Using the chgnet package with CHGNet 0.3.0, we calculated the volume per atom, longitudinal speed of sound and Young's modulus for 10 crystals that contain cadmium. The table shows what came out. The column with the mean atomic mass needs no calculation, since the formula fixes it.

| crystal | structure | volume per atom (Å³) | longitudinal speed of sound (km/s) | mean atomic mass (u) | Young's modulus (GPa) |
|---|---|---|---|---|---|
| CdTe | zinc blende | 36.5 | 2.4 | 120 | 6.8 |
| CdAg | WC type | 19.6 | 2.7 | 110 | 20.4 |
| Cd3Pd | Cu3Au type | 19.3 | 3.2 | 111 | 32.2 |
| Mg2Cd3Se5 | I-4m2 | 29.0 | 3.6 | 78 | 20.6 |
| ZnCd3S4 | P-43m | 24.7 | 3.9 | 66 | 30.5 |
| ZnCd5O6 | P31m | 16.2 | 4.3 | 60 | 58.8 |
| ZnCdW2O8 | P2 | 12.4 | 4.4 | 56 | 72.2 |
| ZnCdO2 | Cm | 14.6 | 4.8 | 52 | 69.0 |
| Zn2CdO3 | Cmc2_1 | 13.8 | 5.0 | 49 | 75.7 |
| CdAl2O4 | spinel | 10.8 | 6.9 | 33 | 146.9 |

On the whole, the longitudinal speed of sound goes up with the Young's modulus: where the Young's modulus is higher, the longitudinal speed of sound tends to be higher too. The tendency does not hold everywhere. Compare Cd3Pd and Mg2Cd3Se5: the Young's modulus is 32.2 GPa for Cd3Pd and 20.6 GPa for Mg2Cd3Se5, while the longitudinal speed of sound is 3.2 km/s for Cd3Pd and 3.6 km/s for Mg2Cd3Se5, so the longitudinal speed of sound of Cd3Pd is lower. CdAl2O4 has the highest Young's modulus here, 146.9 GPa, while CdTe has the lowest Young's modulus, 6.8 GPa.